Below are 15 crystals that contain sulfur. Their longitudinal speed of sound, transverse speed of sound, volume per atom and density come from PET-OMAD-S calculations run in UPET 0.3.1. These calculations say nothing about whether each crystal can be made, and some of them exist only on paper.

| crystal | structure | longitudinal speed of sound (km/s) | transverse speed of sound (km/s) | volume per atom (Å³) | density (g/cm³) |
|---|---|---|---|---|---|
| Mg6Cd2SeS7 | Cm | 5.038 | 2.283 | 23.5 | 3.0 |
| Zn4CdS5 | R3m | 5.009 | 2.569 | 20.3 | 4.4 |
| AlGaHgS4 | I-4 | 3.943 | 2.262 | 22.1 | 4.6 |
| MgZn3Te2S2 | P3m1 | 4.303 | 2.228 | 24.4 | 4.6 |
| CuInS2 | P-4m2 | 4.641 | 2.205 | 20.8 | 4.8 |
| NbAg3TeS3 | R3m | 3.038 | 1.659 | 27.1 | 4.9 |
| Zn3CdSe2S2 | P3m1 | 4.428 | 2.245 | 22.1 | 5.0 |
| HfTiS4 | Pc | 4.907 | 2.660 | 18.5 | 5.3 |
| In3CuSb2S2 | P-4m2 | 3.780 | 1.877 | 27.0 | 5.5 |
| ZnHgSnSe2S2 | C2 | 3.071 | 1.749 | 25.2 | 5.7 |
| Cd2HgS3 | P3m1 | 3.736 | 1.647 | 24.9 | 5.8 |
| SnSO | P2_13 | 4.888 | 2.131 | 15.6 | 5.9 |
| WSO2 | P4/mmm | 7.058 | 3.951 | 16.9 | 6.1 |
| MgPb4Se2S3 | Cm | 3.383 | 1.898 | 25.2 | 7.3 |
| CdPb2Te2S | P-3m1 | 3.085 | 1.598 | 28.5 | 7.9 |

The longitudinal speed of sound ranges from 3.038 km/s for NbAg3TeS3 up to 7.058 km/s for WSO2. As a tendency, the crystals with the higher transverse speeds of sound are also those with the higher longitudinal speeds of sound, with some exceptions. Compare AlGaHgS4 and SnSO: the transverse speed of sound is 2.262 km/s for AlGaHgS4 and 2.131 km/s for SnSO, while the longitudinal speed of sound is 3.943 km/s and 4.888 km/s. So here the higher transverse speed of sound goes with the lower longitudinal speed of sound. The mean longitudinal speed of sound is 3.475 km/s for the 3 crystals that contain tellurium and 4.490 km/s for those that do not.